Calculated mean nearest-neighbour distance and density of crystals of space group P4/mmm

For 8 crystals of space group P4/mmm, the mean nearest-neighbour distance and density are given in the following table. The values were obtained from calculations with PET-OMAD-S in UPET 0.3.1. It should be kept in mind that the mean atomic mass follows from the formula and is not a result of the calculations.

| crystal | mean nearest-neighbour distance (Å) | density (g/cm³) | mean atomic mass (u) |
|---|---|---|---|
| Ti2Ta2NbCo5 | 2.559 | 10.6 | 84.52 |
| CsKCl2 | 3.319 | 2.8 | 60.73 |
| Cs4SnPbCl12 | 2.759 | 3.8 | 71.28 |
| BaPbSe2 | 3.168 | 6.5 | 125.62 |
| Ca2TeSe | 3.048 | 4.2 | 71.68 |
| CsKF2 | 2.839 | 3.8 | 52.50 |
| NbAlRu2 | 2.643 | 9.3 | 80.51 |
| CsRbPb2I6 | 3.375 | 4.8 | 139.42 |

For Ti2Ta2NbCo5, the density is highest in the table, at 10.6 g/cm³. For CsKCl2, it is lowest, at 2.8 g/cm³. As a rule, crystals with a higher density are seen to have a higher mean atomic mass as well, although there are exceptions.

Not all crystals follow the trend, as Ti2Ta2NbCo5 and CsRbPb2I6 show. The density is higher for Ti2Ta2NbCo5 (10.6 g/cm³ versus 4.8 g/cm³), but the mean atomic mass of Ti2Ta2NbCo5, 84.52 u, is lower than that of CsRbPb2I6, 139.42 u. Although the atoms of CsRbPb2I6 are heavier, it is the less dense of the two. This is explained by the room they take up: the volume per atom is 48.57 Å³ for CsRbPb2I6, compared with 13.19 Å³ for Ti2Ta2NbCo5.